**Crystals of space group Pmm2, estimated Vickers hardness, bulk modulus, transverse speed of sound and longitudinal speed of sound**

This page lists the estimated Vickers hardness, bulk modulus, transverse speed of sound and longitudinal speed of sound of 9 crystals of space group Pmm2. I calculated all values with PBEsol in VASP 6.6.1.

| crystal | estimated Vickers hardness (GPa) | bulk modulus (GPa) | transverse speed of sound (km/s) | longitudinal speed of sound (km/s) |
|---|---|---|---|---|
| GaBAsP | 11 | 106.8 | 3.993 | 6.645 |
| AlIn3As4 | 4 | 59.5 | 2.373 | 4.352 |
| AlGa5As4P2 | 7 | 75.0 | 3.122 | 5.388 |
| Ga4As3P | 7 | 73.4 | 3.010 | 5.159 |
| AlIn5As5P | 4 | 58.9 | 2.350 | 4.322 |
| Al6Sb3AsP2 | 5 | 64.9 | 3.080 | 5.504 |
| Ga4SbAs2P | 6 | 67.5 | 2.837 | 4.876 |
| Si3SnC4 | 23 | 195.9 | 5.792 | 9.391 |
| Al2In2Sb3P | 4 | 53.2 | 2.347 | 4.289 |

Longitudinal speed of sound ranges from 4.289 km/s for Al2In2Sb3P up to 9.391 km/s for Si3SnC4. As a rule, the higher the transverse speed of sound, the higher the longitudinal speed of sound, although the trend is not strict. One exception is AlGa5As4P2: its transverse speed of sound is higher than that of Al6Sb3AsP2 (3.122 km/s against 3.080 km/s), yet its longitudinal speed of sound is lower (5.388 km/s against 5.504 km/s). For the crystals that contain indium, 3 in all, the longitudinal speed of sound averages 4.321 km/s. For the remaining ones it averages 6.160 km/s.